Here we have 10 point defects in crystals that contain yttrium, and the table gives their distance to the site's neighbours and change in volume per atom as we calculate them with SevenNet-0 in SevenNet 0.13.0.

| crystal | crystal structure | defect | mean distance to neighbours (Å) | change in volume (%) |
|---|---|---|---|---|
| LaYAl2O6 | Imm2 | Pb-doped, cell of 40 atoms | 2.1737 | 5.281 |
| LaYGeO5 | Pc | As-doped, cell of 32 atoms | 2.2624 | 4.316 |
| YScAl4N6 | Cm | 16.7% C | 1.9748 | 1.800 |
| YNi5 | P6/mmm | 6.67% Fe | 2.4307 | 0.933 |
| YIn3N4 | Pm-3m | O-doped, cell of 32 atoms | 2.4410 | 0.891 |
| YAl2GaN4 | P-42m | Zn-doped, cell of 32 atoms | 2.1291 | 0.771 |
| YScTa2O8 | P2 | W-doped, cell of 24 atoms | 2.0252 | -0.062 |
| Y2BiO2 | I4/mmm | F-doped, −0.75% biaxial strain in the (001) plane, cell of 25 atoms | 2.3510 | -1.586 |
| YGaN2 | P-4m2 | Sc-doped, cell of 32 atoms | 2.1168 | -1.668 |
| Na3CaYSe4 | P-43m | Ti-doped, cell of 36 atoms | 2.4883 | -2.818 |

Of all these crystals, Ti-doped Na3CaYSe4 shows the smallest change in volume per atom at -2.818 %, while Pb-doped LaYAl2O6 reaches 5.281 %, the largest change in volume per atom here. If we plot distance to the site's neighbours against change in volume per atom for these crystals, we get no clear pattern. The 3 crystals that contain aluminium have a mean change in volume per atom of 2.617 %, and the others have one of 0.001 %.